## The effective hole mass and band gap of crystals that contain sulfur

Below are the effective hole mass and band gap of 12 crystals that contain sulfur. None of these numbers comes from experiment. They were all calculated in VASP 6.6.1 at the r2SCAN+rVV10 level. Before these calculations, each structure was relaxed with PBE+D3(BJ).

```
crystal    structure  hole mass (mₑ)  band gap (eV)
GaInSeS        P-3m1             0.3          1.024
WSeS            Imm2             0.7          0.942
WMoS4            R3m             0.6          0.908
WMoSe3S           Cm             0.8          0.861
Mo2Se3S           Cm             0.8          0.813
Hf2SeS3         P3m1             0.3          0.804
Mo2TeSeS2         Pm             1.0          0.660
Mo2Se3S        P-3m1             0.9          0.515
HfSn3S8           Cm             0.6          0.450
Zr2Se3S         P3m1             0.3          0.447
CuPS2           Pnma             1.1          0.441
BiSb3S6          R3m             0.3          0.424
```

- Start with the extremes. GaInSeS has the largest band gap in the table, at 1.024 eV. BiSb3S6 has the smallest, at 0.424 eV.
- In this table, knowing the effective hole mass of a crystal tells you little about its band gap. The two are not clearly linked.
- Now group the crystals. Take the 3 that contain tungsten. Their band gap averages 0.904 eV. For the rest, the average is 0.620 eV.